Minimum direct gap and lattice parameter a of crystals of space group R3 that contain oxygen

Below are 8 crystals of space group R3 that contain oxygen with their minimum direct gap and lattice parameter a. We computed them with LDA, using the unnamed code. The mean atomic mass is not a calculated result. It follows from the formula.

```
crystal     minimum direct gap (eV)   a (Å)  mean atomic mass (u)
KLiTaNbO6                     2.837  5.4534                 41.59
Lu3GaO6                       3.932  5.4134                 69.06
GaIn3O6                       1.639  5.3358                 51.02
NaTaNbCuO6                    0.889  5.2454                 45.64
Sc3GaO6                       4.441  5.1874                 30.06
ScAlGaInO6                    3.317  5.1140                 35.25
ScAlGa2O6                     4.069  4.9708                 30.74
Al3GaO6                       5.226  4.7845                 24.67
```

Crystals with a higher mean atomic mass mostly have a larger lattice parameter a as well. The trend fails for GaIn3O6 and KLiTaNbO6. GaIn3O6 has the higher mean atomic mass of the two, 51.02 u against 41.59 u. Still, its lattice parameter a is smaller, at 5.3358 Å against 5.4534 Å. Crystals that contain aluminium (3 of them) average 4.9564 Å in lattice parameter a, the rest 5.3271 Å.

Some of these crystals exist only on paper. The calculations do not show whether they can all be made.